For 12 crystals of three elements, the table gives static permittivity and minimum direct gap as calculated with PBE in Quantum ESPRESSO 7.5.

```
crystal  structure  static relative permittivity  minimum direct gap (eV)
Sr2NCl        R-3m                         16.13                    1.960
RbKCl2      P4/mmm                          9.77                    4.917
BiVO4     I4_1/amd                         45.29                    2.741
SiGe3O8         C2                          5.26                    3.651
Mg3Se2S       P3m1                          7.17                    2.584
LiNbO3         R3m                         24.23                    3.734
ZnPtF6         R-3                          6.09                    1.961
Al4AsP3      P-43m                         10.69                    1.308
AlB3N4       P-43m                          8.76                    3.603
Ba3CaF8      Pm-3m                         10.62                    6.107
Sc2GaN3       Immm                        108.53                    1.739
AlB2N3          Cm                          8.60                    3.296
```

No clear link between minimum direct gap and static permittivity appears in these data. The highest static permittivity in the table belongs to Sc2GaN3, 108.53, the lowest to SiGe3O8, 5.26.